# Crystals of the CsCl type: elastic constant C11, elastic constant C12 and lattice parameter a

The table lists the elastic constant C11, elastic constant C12 and lattice parameter a of 12 crystals of the CsCl type, all calculated with SevenNet-l3i5 in SevenNet 0.13.0.

| crystal | C11 (GPa) | C12 (GPa) | a (Å) |
|---|---|---|---|
| NiSn | 93.39 | 83.7 | 3.208 |
| AlIr | 253.10 | 228.9 | 3.017 |
| InPd | 115.21 | 114.8 | 3.309 |
| NiSi | 160.57 | 205.8 | 2.827 |
| CoGe | 199.98 | 184.5 | 2.912 |
| LiPd | 66.57 | 58.0 | 3.002 |
| ZnAu | 116.33 | 126.4 | 3.193 |
| TiCu | 149.24 | 121.6 | 3.079 |
| AlNi | 190.75 | 148.7 | 2.886 |
| MgPd | 98.56 | 96.8 | 3.189 |
| CdPd | 96.78 | 111.1 | 3.284 |
| TiAg | 99.39 | 115.3 | 3.272 |

Sort by elastic constant C11 and the elastic constant C12 mostly climbs along, though a few crystals step out of line. The trend fails for InPd and TiAg. InPd leads in elastic constant C11, 115.21 GPa to 99.39 GPa, and yet its elastic constant C12 of 114.8 GPa is lower than the 115.3 GPa of TiAg. For the 4 crystals that contain palladium, the mean elastic constant C12 comes to 95.2 GPa. The others average 151.9 GPa.